# Calculated volume per atom, density and formation energy for crystals that contain gold

This entry lists 10 crystals that contain gold together with their volume per atom, density and formation energy, which I obtained from PBEsol calculations in VASP. I did not calculate the mean atomic mass. It comes from the chemical formula alone.

```json
[
  {"crystal": "VAu4", "structure": "C2/m", "mean atomic mass (u)": 168, "volume per atom (Å³)": 16.346, "density (g/cm³)": 17.04, "formation energy (eV/atom)": -0.02},
  {"crystal": "In2Ag3Au", "structure": "P-6m2", "mean atomic mass (u)": 125, "volume per atom (Å³)": 18.503, "density (g/cm³)": 11.22, "formation energy (eV/atom)": -0.08},
  {"crystal": "In3Ag7Au2", "structure": "Amm2", "mean atomic mass (u)": 124, "volume per atom (Å³)": 18.122, "density (g/cm³)": 11.40, "formation energy (eV/atom)": 0.00},
  {"crystal": "InAuPd6", "structure": "P4/mmm", "mean atomic mass (u)": 119, "volume per atom (Å³)": 15.350, "density (g/cm³)": 12.85, "formation energy (eV/atom)": -0.25},
  {"crystal": "In2Au2Te3O3", "structure": "C2", "mean atomic mass (u)": 105, "volume per atom (Å³)": 21.342, "density (g/cm³)": 8.20, "formation energy (eV/atom)": -0.49},
  {"crystal": "YScGaAu", "structure": "F-43m", "mean atomic mass (u)": 100, "volume per atom (Å³)": 20.654, "density (g/cm³)": 8.05, "formation energy (eV/atom)": -0.71},
  {"crystal": "VZn2Au", "structure": "P4/mmm", "mean atomic mass (u)": 95, "volume per atom (Å³)": 14.373, "density (g/cm³)": 10.94, "formation energy (eV/atom)": -0.07},
  {"crystal": "Rb3AuGe4", "structure": "Pmmn", "mean atomic mass (u)": 93, "volume per atom (Å³)": 32.231, "density (g/cm³)": 4.79, "formation energy (eV/atom)": -0.26},
  {"crystal": "K2AuAs", "structure": "Cmcm", "mean atomic mass (u)": 88, "volume per atom (Å³)": 28.810, "density (g/cm³)": 5.04, "formation energy (eV/atom)": -0.48},
  {"crystal": "Y2AgAuO4", "structure": "P-6m2", "mean atomic mass (u)": 68, "volume per atom (Å³)": 16.149, "density (g/cm³)": 7.03, "formation energy (eV/atom)": -2.33}
]
```

I see the density and the mean atomic mass rising together in most cases: a crystal with a higher density usually has a higher mean atomic mass. InAuPd6 does not fit this: its density is higher than that of In2Ag3Au (12.85 g/cm³ against 11.22 g/cm³), yet its mean atomic mass is lower (119 u against 125 u). The lower density of In2Ag3Au compared with InAuPd6 is explained by the room its atoms take up, 18.503 Å³ per atom against 15.350 Å³. That more than makes up for their greater mass. Another case that does not fit is Y2AgAuO4 compared with Rb3AuGe4. The density of Y2AgAuO4 is higher (7.03 g/cm³ for Y2AgAuO4, 4.79 g/cm³ for Rb3AuGe4), while its mean atomic mass is lower (68 u for Y2AgAuO4, 93 u for Rb3AuGe4). Although the atoms of Rb3AuGe4 are heavier than those of Y2AgAuO4, Rb3AuGe4 is the less dense crystal. Its volume per atom, 32.231 Å³, is large enough compared with 16.149 Å³ to outweigh the extra mass.